Table of Young's modulus, volume per atom, transverse speed of sound and Poisson's ratio for crystals that contain titanium

Below are the Young's modulus, volume per atom, transverse speed of sound and Poisson's ratio of 10 crystals that contain titanium. The values come from r2SCAN calculations done in the unnamed code, not from measurement.

| crystal | structure | Young's modulus (GPa) | volume per atom (Å³) | transverse speed of sound (km/s) | Poisson's ratio |
|---|---|---|---|---|---|
| TiTaAl2 | Pmmm | 202.6 | 16.26 | 3.33 | 0.2653 |
| TiP | rock salt | 225.4 | 15.46 | 4.64 | 0.2368 |
| Sr2ZrTiO6 | Amm2 | 184.9 | 13.31 | 3.75 | 0.2845 |
| Ca2TiSnO6 | Pmm2 | 144.4 | 12.51 | 3.47 | 0.3186 |
| TiAlNi2 | Heusler | 194.6 | 12.49 | 3.40 | 0.3208 |
| TiWN | Pmn2_1 | 381.2 | 12.00 | 3.63 | 0.2776 |
| SrCaTi2O6 | Fm-3m | 297.2 | 11.68 | 5.14 | 0.2420 |
| HfTiC2 | I4_1/amd | 446.5 | 11.38 | 4.51 | 0.2005 |
| TiTaNb2C4 | I-4m2 | 542.7 | 10.96 | 5.06 | 0.2071 |
| HfTi2C3 | P-3m1 | 451.6 | 10.94 | 4.89 | 0.2022 |

TiTaAl2 has the largest volume per atom in the table, 16.26 Å³, and HfTi2C3 the smallest, 10.94 Å³. In most cases, the crystal with the higher Young's modulus has the smaller volume per atom. Against the tendency, the volume per atom of TiTaAl2 is larger than that of Ca2TiSnO6 (16.26 Å³ against 12.51 Å³), even though TiTaAl2 has the higher Young's modulus (202.6 GPa against 144.4 GPa). Splitting the table helps here: 3 crystals contain carbon, with a mean volume per atom of 11.09 Å³, while the other crystals average 13.39 Å³.